### Films that contain arsenic: band gap, electron affinity and ionisation energy

Here we compare 10 films that contain arsenic. We calculate their band gap, electron affinity and ionisation energy with LAK, using VASP 6.6.1. LDA supplies the relaxed structures on which these calculations rest.

| crystal | crystal structure | film | band gap (eV) | electron affinity (eV) | ionisation energy (eV) |
|---|---|---|---|---|---|
| Al4As3N(10-10) | – | 14 Å, N at the surface | 1.7 | 3.21 | 4.92 |
| Al4SbAs3(10-10) | – | 14 Å, Sb at the surface | 1.1 | 3.48 | 4.54 |
| AlAs(10-10) | – | 14 Å, As at the surface | 2.0 | 3.61 | 5.64 |
| Al4As3P(10-10) | – | 14 Å, P at the surface | 2.2 | 3.64 | 5.82 |
| GaIn2As3(100) | I-4m2 | 8.3 Å | 1.3 | 3.78 | 5.13 |
| AlIn2As2P(010) | Cm | 8.3 Å | 1.7 | 3.81 | 5.51 |
| Al2InSb2As(100) | I-4m2 | 8.6 Å | 0.9 | 3.91 | 4.86 |
| Zn2Ge2BiAs3(110) | – | 8 Å, Bi at the surface | 0.3 | 4.15 | 4.45 |
| AlBAs2(11-20) | R3m | 16.4 Å | 0.5 | 4.29 | 4.83 |
| ZnGeAs2(110) | – | 8 Å, As at the surface | 0.6 | 4.52 | 5.15 |

Of all entries, ZnGeAs2(110) shows the largest electron affinity (4.52 eV), while Al4As3N(10-10) shows the smallest electron affinity (3.21 eV). The electron affinity and the band gap mostly move in opposite directions in this table. The tendency fails for Al4As3P(10-10) against Al4As3N(10-10): the electron affinity of Al4As3P(10-10) is larger (3.64 eV versus 3.21 eV), and still its band gap is larger (2.2 eV versus 1.7 eV). Splitting the table, we find a mean electron affinity of 3.71 eV among the 7 crystals that contain aluminium and 4.15 eV among the remaining ones.